## Comparison of Poisson's ratio, density and mean nearest-neighbour distance across crystals that contain selenium

The table lists the Poisson's ratio, density and mean nearest-neighbour distance of 14 crystals that contain selenium, calculated with SevenNet-0 in SevenNet 0.13.0.

\begin{tabular}{lrrr}
\hline
crystal & Poisson's ratio & density (g/cm³) & mean nearest-neighbour distance (Å) \\
\hline
Eu2SeO (R-3m) & 0.3498 & 7.4 & 2.7432 \\
Hg2SeS (Cm) & 0.3902 & 7.3 & 2.6357 \\
TaNb3Se8 (P2/m) & 0.1908 & 6.4 & 2.5791 \\
LaNbSe4 (C2/c) & 0.3699 & 5.5 & 2.5802 \\
Mg4Ta2Se9 (P-3c1) & 0.3701 & 5.5 & 2.5886 \\
ZnCd3Te3Se (R3m) & 0.3736 & 5.5 & 2.6679 \\
Zn5PbSe6 (P3m1) & 0.3721 & 5.4 & 2.5223 \\
Sc2GaSbTe5Se (Pm) & 0.2289 & 5.2 & 2.8094 \\
ScCuSe2 (R-3m) & 0.4205 & 4.3 & 2.3969 \\
Ge3Se4O2 (P1) & 0.2855 & 4.2 & 2.0732 \\
CaInAsSe (R3m) & 0.3880 & 3.9 & 2.7402 \\
CaMgSe2 (P4/mmm) & 0.2873 & 3.9 & 2.8686 \\
Mg4Zn4Se3S5 (R3m) & 0.3239 & 3.4 & 2.4229 \\
NaY3TeSeS3 (P-6) & 0.4217 & 2.8 & 2.6549 \\
\hline
\end{tabular}

The Poisson's ratio and the density show no evident connection here.

Whether each of these crystals can be synthesised is not established by such calculations. Some of them exist only on paper.